# Crystals of space group P4/nmm: elastic constant C33 and density

All elastic constant C33 and density values in the following table come from HSE06 calculations in the unnamed plane-wave code. The table covers 9 crystals of space group P4/nmm.

| crystal | C33 (GPa) | density (g/cm³) |
|---|---|---|
| TaCrN | 540 | 12.552 |
| TaNbN | 424 | 12.296 |
| TaPd | 293 | 14.591 |
| ZrTiCu | 219 | 6.422 |
| ZrCoGe2 | 204 | 7.740 |
| ScHfSn | 190 | 8.091 |
| ZrNiGe2 | 187 | 7.626 |
| ZrTiAg | 187 | 7.138 |
| ScHfAl | 164 | 6.235 |

The highest elastic constant C33 in the table belongs to TaCrN (540 GPa), the lowest to ScHfAl (164 GPa). A higher density tends to come with a higher elastic constant C33 here, although the pattern is not strict. There are exceptions, such as ScHfSn and ZrTiCu: ScHfSn has the higher density (8.091 g/cm³ against 6.422 g/cm³), yet its elastic constant C33 is lower (190 GPa against 219 GPa). Among the 3 crystals that contain tantalum, the elastic constant C33 averages 419 GPa. The remaining crystals average 192 GPa.